# Crystals that contain oxygen: band gap and density

Using the unnamed code and PBE, the band gap and density were calculated for 7 crystals that contain oxygen, as listed in the table below. Keep in mind that the mean atomic mass comes straight from the formula, not from the calculations.

```
crystal   structure  band gap (eV)  density (g/cm³)  mean atomic mass (u)
Ca2SnO3      P6/mmm            0.0              3.9                  41.1
TiO2           I4/m            2.0              3.6                  26.6
Ti3NO2        P-62m            0.0              5.4                  31.6
BaMgTiO3         Cm            0.7              3.6                  42.9
Ti3Pb2O2      P-3m1            0.0              8.3                  84.3
ZnBe2O3       P-6m2            0.6              3.1                  21.9
Li2O         P6/mmm            3.3              1.2                  10.0
```

A higher density tends to come with a smaller band gap in this table. TiO2 and ZnBe2O3 go against this: TiO2 has a density of 3.6 g/cm³ and ZnBe2O3 one of 3.1 g/cm³, but the band gap is 2.0 eV for TiO2 and 0.6 eV for ZnBe2O3, so that of TiO2 is larger.